Shear modulus and volume per atom of crystals of space group Cmmm that contain gallium

This table shows the shear modulus and volume per atom of 17 crystals of space group Cmmm that contain gallium. None of the values is measured: all were calculated in UPET 0.3.1 with PET-OMat-S.

```
crystal     shear modulus (GPa)  volume per atom (Å³)
GaIn3                       7.0                25.276
Al3Ga                      15.5                16.858
Ce2GaSb4As                 17.9                25.035
SrAl3Ga                    24.4                21.913
GdGa2Fe                    38.1                19.208
HfMnGa2                    38.3                16.359
Al2GaNi2Pt                 44.1                13.180
GdGa2Cu                    44.1                19.081
GdGa2Ni                    45.7                18.572
Y2AlGaPt8                  51.6                17.984
Y2AlGaCo8                  58.0                14.266
Mn6AlGa                    62.8                12.414
Y2AlGaNi8                  68.1                14.072
Al2GaPtRu2                 97.8                13.934
YScGaN3                   108.6                12.344
Sc2GaInN4                 116.4                11.562
Sc3GaN4                   119.2                11.167
```

If we compare the shear modulus with the volume per atom, we see a general tendency for a higher shear modulus to come with a smaller volume per atom. GdGa2Fe and Al3Ga are one example that goes against this tendency. GdGa2Fe has the higher shear modulus (38.1 GPa against 15.5 GPa), but its volume per atom is larger: 19.208 Å³ against 16.858 Å³. The same kind of exception appears for GdGa2Ni and HfMnGa2. Although the shear modulus of GdGa2Ni (45.7 GPa) is higher than that of HfMnGa2 (38.3 GPa), the volume per atom of GdGa2Ni (18.572 Å³) is larger than that of HfMnGa2 (16.359 Å³).